# Volume per atom and density of crystals that contain hafnium

Below are 10 crystals that contain hafnium. The columns give their volume per atom and density. These values come from r2SCAN calculations in VASP.

```
crystal	volume per atom (Å³)	density (g/cm³)
HfNb2Mo3N6 (P3m1)	10.56	9.65
ZrHfMoN3 (P3m1)	11.23	10.04
Hf5NbN6 (P2/m)	11.43	12.94
HfTi2MoN2 (Imm2)	13.11	8.41
Hf3WO8 (C222)	13.53	8.66
Ba2HfTiO6 (Amm2)	13.81	7.18
CaHfPb2O6 (P4mm)	14.63	8.27
HfTi3Si2Ge2 (Pm)	15.93	6.82
HfTiSe4 (Imma)	24.27	6.18
HfSnTe2S2 (Imma)	28.09	6.07
```

Of all crystals here, Hf5NbN6 has the highest density. Its value is 12.94 g/cm³. The lowest density is that of HfSnTe2S2, at 6.07 g/cm³. Crystals with a larger volume per atom mostly have a lower density. This is a tendency, not a strict rule.

Compare Hf5NbN6 with HfNb2Mo3N6. The volume per atom is larger for Hf5NbN6, at 11.43 Å³ against 10.56 Å³. The density of Hf5NbN6, 12.94 g/cm³, is nevertheless higher than that of HfNb2Mo3N6, 9.65 g/cm³. The mean atomic mass of Hf5NbN6 is 89.1 u. For HfNb2Mo3N6 it is 61.3 u. Density equals mean atomic mass divided by volume per atom. The heavier atoms outweigh the larger volume per atom of Hf5NbN6. This is why Hf5NbN6 is denser than HfNb2Mo3N6. The mean density is 10.26 g/cm³ for the 4 crystals that contain nitrogen. It is 7.20 g/cm³ for the others.

Calculations of this kind do not show whether all of these crystals can be made. Some exist only on paper.